r2SCAN+D3(BJ) calculations in VASP 6.6.1 give the maximum atomic spin moment and maximum gap near the Fermi level of the 10 point defects in crystals that contain oxygen listed here. These calculations use structures previously relaxed with PBE.

| crystal | crystal structure | defect | max. spin moment of an atom (μB) | max. gap near the Fermi level (eV) |
|---|---|---|---|---|
| Sr3P2O8 | R-3m | Sr vacancy (10-fold site), cell of 51 atoms | 0.20 | 6.194 |
| SiO2 | Ima2 | Si vacancy, cell of 35 atoms | 0.79 | 3.734 |
| Mg2GeSnO6 | R3 | Al-doped, cell of 40 atoms | 0.11 | 3.611 |
| Si3GeO8 | Immm | Sb-doped, cell of 48 atoms | 0.33 | 2.655 |
| MgZnO2 | R-3m | Mg vacancy, cell of 31 atoms | 0.20 | 2.551 |
| Ca3SiO5 | R3m | Cu-doped, cell of 27 atoms | 0.57 | 2.098 |
| Zn2GeSnO6 | R3 | Sn vacancy, cell of 39 atoms | 0.39 | 1.738 |
| Ga2CdO4 | spinel | Cd-on-Ga antisite, cell of 28 atoms | 0.14 | 1.385 |
| Mg2CdO3 | I-4m2 | 25% Cu | 0.66 | 0.701 |
| GeSn3O8 | Immm | Sn vacancy (site 2 of 2), cell of 23 atoms | 0.54 | 0.640 |

No clear link between maximum atomic spin moment and maximum gap near the Fermi level appears in these data. Of all entries, the Si vacancy in SiO2 has the largest maximum atomic spin moment (0.79 μB) and Al-doped Mg2GeSnO6 the smallest (0.11 μB). The mean maximum atomic spin moment is 0.56 μB among the 3 crystals that contain silicon and 0.32 μB among the rest.